**Computed mean nearest-neighbour distance and surface energy across films that contain silver**

For 15 films that contain silver, the mean nearest-neighbour distance and surface energy were calculated in VASP at the PBEsol level and are listed below.

<table>
<tr><th>crystal</th><th>crystal structure</th><th>film</th><th>mean nearest-neighbour distance (Å)</th><th>surface energy (J/m²)</th></tr>
<tr><td>Hf2Ag(001)</td><td>I4/mmm</td><td>5.9 Å</td><td>2.92</td><td>3.0</td></tr>
<tr><td>CoAg(110)</td><td>P4/nmm</td><td>3.9 Å</td><td>2.44</td><td>1.7</td></tr>
<tr><td>LiCo2AgO4(010)</td><td>C2/m</td><td>5.7 Å</td><td>1.89</td><td>1.4</td></tr>
<tr><td>CuAg(11-20)</td><td>P3m1</td><td>5.5 Å</td><td>2.51</td><td>1.3</td></tr>
<tr><td>AgAu3Pd2(100)</td><td>C2/m</td><td>9.3 Å</td><td>2.79</td><td>1.2</td></tr>
<tr><td>Al4Ag3(11-20)</td><td>R3m</td><td>5.8 Å</td><td>2.60</td><td>1.1</td></tr>
<tr><td>Ag3O4(010)</td><td>P2_1/c</td><td>4.6 Å</td><td>1.99</td><td>1.1</td></tr>
<tr><td>CoAg2Sn2(11-20)</td><td>P-6m2</td><td>8.8 Å</td><td>2.62</td><td>1.0</td></tr>
<tr><td>AlAg3(100)</td><td>Pmmn</td><td>4.6 Å</td><td>2.76</td><td>1.0</td></tr>
<tr><td>Al3Ag(001)</td><td>C2/m</td><td>4.8 Å</td><td>2.62</td><td>0.9</td></tr>
<tr><td>YAgSb2(100)</td><td>P4/nmm</td><td>4.3 Å</td><td>2.90</td><td>0.9</td></tr>
<tr><td>LiAgF2(10-10)</td><td>R-3m</td><td>3.4 Å</td><td>1.91</td><td>0.8</td></tr>
<tr><td>In3Ag2(0001)</td><td>P-3m1</td><td>5.8 Å</td><td>2.86</td><td>0.5</td></tr>
<tr><td>AgReO4(001)</td><td>I4_1/a</td><td>11.3 Å</td><td>1.87</td><td>0.2</td></tr>
<tr><td>LiAgCl2(11-20)</td><td>R3m</td><td>4.0 Å</td><td>2.36</td><td>0.1</td></tr>
</table>

Surface energy ranges from 0.1 J/m² for LiAgCl2(11-20) up to 3.0 J/m² for Hf2Ag(001). No clear relation between surface energy and mean nearest-neighbour distance shows up in this table.